### Crystals of four elements: transverse speed of sound and Young's modulus

The table lists the transverse speed of sound and Young's modulus of 10 crystals of four elements. All values were calculated with MACE-MPA-0 in MACE.

| crystal | structure | transverse speed of sound (km/s) | Young's modulus (GPa) |
|---|---|---|---|
| Cs2Cd2I5Br | I4/mmm | 1.349 | 22.3 |
| LiNbSO | Pmm2 | 2.629 | 71.9 |
| Si3Ge2Sn3C4 | Cm | 2.528 | 90.3 |
| AlInC3N6 | R3c | 3.703 | 113.2 |
| CdGeH2O4 | Pm | 3.176 | 142.7 |
| BaSn2PbO6 | Pmm2 | 3.077 | 182.5 |
| Hf2TiNb2N5 | Immm | 3.172 | 265.7 |
| YSc2GaN4 | P4/mmm | 4.586 | 272.2 |
| TaNb2AsP2 | Cm | 3.622 | 286.9 |
| Ta2VMoC4 | C2/m | 4.116 | 473.8 |

Of all crystals in the table, YSc2GaN4 has the highest transverse speed of sound, at 4.586 km/s. The lowest transverse speed of sound belongs to Cs2Cd2I5Br, at 1.349 km/s. The transverse speed of sound and the Young's modulus tend to go together. A higher transverse speed of sound mostly comes with a higher Young's modulus. One exception is AlInC3N6 against Hf2TiNb2N5. AlInC3N6 has the higher transverse speed of sound (3.703 km/s against 3.172 km/s). Yet its Young's modulus is lower: 113.2 GPa against 265.7 GPa. The 3 crystals that contain nitrogen have a mean transverse speed of sound of 3.820 km/s. The others have a mean of 2.928 km/s.